Using GPAW with LDA, we computed the density of states near the Fermi level and distance to the site's neighbours of 15 point defects in crystals that contain nitrogen. The table summarizes the results.

```
crystal   crystal structure                                         defect  DOS within 0.4 eV of the Fermi level (states/eV per atom)  mean distance to neighbours (Å)
TaWN2                  P3m1                                         25% Mo                                                        0.6                            2.036
VCrWN3                 P3m1                                        16.7% C                                                        0.5                            2.077
Ta5NbN6               P-62m                                        16.7% C                                                        0.1                            2.121
ZrTiN2                 P3m1                                        16.7% C                                                        0.3                            2.138
HfTi4VN6               P3m1                                        16.7% O                                                        0.5                            2.179
HfTiN2               P4/mmm                                          25% C                                                        0.3                            2.184
ZrN               rock salt                                        12.5% V                                                        0.4                            2.199
TiMo3N4               P-3m1  25% B, +2% biaxial strain in the (0001) plane                                                        0.4                            2.205
TaMoN2                 Pmm2                                          25% O                                                        0.5                            2.230
Zr2CN                P4/mmm                                       16.7% Hf                                                        0.2                            2.282
HfWN2                 P-6m2                                         25% Zr                                                        0.2                            2.319
WN                  WC type                                         25% Sb                                                        0.4                            2.339
HfN               rock salt                                        12.5% S                                                        0.3                            2.429
NbN               NiAs type                                          25% P                                                        0.4                            2.506
ZrHfN2                P-6m2                                         25% Se                                                        0.4                            2.718
```

For these crystals, knowing the distance to the site's neighbours says little about the density of states near the Fermi level. The largest distance to the site's neighbours in the table belongs to ZrHfN2 with 25% Se (2.718 Å), the smallest to TaWN2 with 25% Mo (2.036 Å). Mean distance to the site's neighbours: 2.129 Å for the 3 crystals that contain tantalum, 2.298 Å for the others.